## Films that contain selenium: ionisation energy and band gap

The table lists the ionisation energy and band gap of 15 films that contain selenium, calculated with r2SCAN in VASP 6.6.1.

| crystal | crystal structure | film | ionisation energy (eV) | band gap (eV) |
|---|---|---|---|---|
| KHgSe(001) | C2/m | 7.2 Å | 3.480 | 1.2 |
| BaSe(110) | rock salt | 6.9 Å | 3.651 | 1.4 |
| CuBiSeO(100) | P4/nmm | 9.7 Å | 4.248 | 0.2 |
| ThSeO(100) | P4/nmm | 8.0 Å | 4.845 | 2.2 |
| MgPbSeS(11-20) | P-6m2 | 9.9 Å | 5.328 | 1.4 |
| CsYHgSe3(110) | Cmcm | 12.2 Å | 5.368 | 2.3 |
| Zn5Te4Se(11-20) | R3m | 6.4 Å | 5.554 | 2.0 |
| MgHgTeSe(11-20) | R3m | 8.9 Å | 5.723 | 1.8 |
| MgCd2Te2Se(010) | Cm | 11.2 Å | 5.868 | 2.1 |
| InAgSe2(110) | I-42d | 10.9 Å | 5.883 | 1.3 |
| ZnBeCdSe3(11-20) | P3m1 | 5.9 Å | 6.057 | 2.5 |
| ZnCdSe2(11-20) | P3m1 | 8.3 Å | 6.111 | 2.2 |
| MgBeSe2(11-20) | P3m1 | 7.8 Å | 6.254 | 3.7 |
| BeSe(110) | zinc blende | 9.1 Å | 6.275 | 2.7 |
| MgZnSeS(11-20) | P3m1 | 4.0 Å | 6.524 | 3.5 |

The ionisation energy mostly follows the band gap. A crystal whose band gap is larger usually also has a higher ionisation energy. Compare ThSeO(100) and InAgSe2(110): the band gap of ThSeO(100) is larger (2.2 eV against 1.3 eV), while its ionisation energy of 4.845 eV is lower than the 5.883 eV of InAgSe2(110). The same happens for CsYHgSe3(110) compared with MgCd2Te2Se(010). With 2.3 eV against 2.1 eV, CsYHgSe3(110) has the larger band gap of the two, while its ionisation energy (5.368 eV) is lower than that of MgCd2Te2Se(010) (5.868 eV). Crystals that contain beryllium (3 of them) average 3.0 eV in band gap, compared with 1.8 eV for the remaining entries.